### Table of density of states near the Fermi level and work function: films that contain oxygen

The density of states near the Fermi level and work function of 9 films that contain oxygen were computed in CP2K at the PBEsol level and are listed here. Before these calculations, all structures had been relaxed with r2SCAN.

```
crystal	crystal structure	film	DOS within 0.2 eV of the Fermi level (states/eV per atom)	work function (eV)
AuO(001)	C2/c	7.7 Å	0.81	5.871
Pt3O4(111)	Pm-3n	4.8 Å	1.30	5.514
Sr2AlO4(001)	I4/mmm	6.2 Å	1.08	4.062
CaCu2O3(100)	Pmmn	6.1 Å	0.66	4.001
Zr3O2(10-11)	R-3c	6.9 Å	0.69	3.005
BaCuO2(001)	Cmcm	6.0 Å	0.90	3.002
LiTiO2(001)	I4_1/amd	8.4 Å	0.24	2.414
Ba2IrO4(001)	I4/mmm	19.8 Å	0.54	2.076
Sr2VO4(001)	I4/mmm	6.3 Å	0.40	1.784
```

The density of states near the Fermi level ranges from 0.24 states/eV per atom for LiTiO2(001) to 1.30 states/eV per atom for Pt3O4(111). The work function and the density of states near the Fermi level mostly rise together across the table. The tendency fails for AuO(001) and Sr2AlO4(001). Although AuO(001) has the larger work function, 5.871 eV against 4.062 eV, its density of states near the Fermi level of 0.81 states/eV per atom is lower than the 1.08 states/eV per atom of Sr2AlO4(001).